**Point defects in crystals that contain germanium: substitution energy and change in volume per atom**

The values of substitution energy and change in volume per atom shown here for 14 point defects in crystals that contain germanium were obtained from calculations with PET-OMat-S, run in UPET.

```
crystal     crystal structure                                                               defect  substitution energy (eV)  change in volume (%)
Si5Ge                    C2/m                                           As-doped, cell of 24 atoms                      0.29                 -0.06
ZnCu2GeS4                 I-4                                           In-doped, cell of 32 atoms                     -0.35                  1.71
Hf3Ge3N8                   R3                                            C-doped, cell of 28 atoms                      1.88                  1.10
GeO2                 P4_2/mnm                                           Pt-doped, cell of 24 atoms                      3.46                  1.99
SiGe7                    Cmm2    Mn-doped, −1% biaxial strain in the (110) plane, cell of 32 atoms                      1.67                  0.11
WSiGe                    Cmmm                                           As-doped, cell of 36 atoms                      0.90                  0.66
TiNbGe4                  Amm2                                           Sc-doped, cell of 30 atoms                     -0.51                  1.20
ZnCu2GeSe4              I-42m                                           Mn-doped, cell of 32 atoms                      0.06                  1.61
MgGeN2                 Pna2_1                                           Bi-doped, cell of 32 atoms                      3.95                  3.82
Si2Ge3Sn               Pmn2_1                                           Al-doped, cell of 24 atoms                      0.03                  0.80
SiGeO4                 C222_1                                           Al-doped, cell of 24 atoms                     -1.31                  2.91
Si2GeSn                  Pmm2  Ga-doped, −2.4% biaxial strain in the (001) plane, cell of 32 atoms                     -0.04                  0.66
Si3Ge                    Pmma                                           Ga-doped, cell of 32 atoms                      0.39                  0.75
SiGe4                    R-3m                                           Bi-doped, cell of 30 atoms                      1.08                  2.89
```

The highest substitution energy in the table belongs to Bi-doped MgGeN2 (3.95 eV), the lowest to Al-doped SiGeO4 (-1.31 eV). Sorting the crystals by substitution energy does not bring any clear order into their changes in volume per atom. The defect energies are given for neutral defects, with atoms exchanged with the pure elements.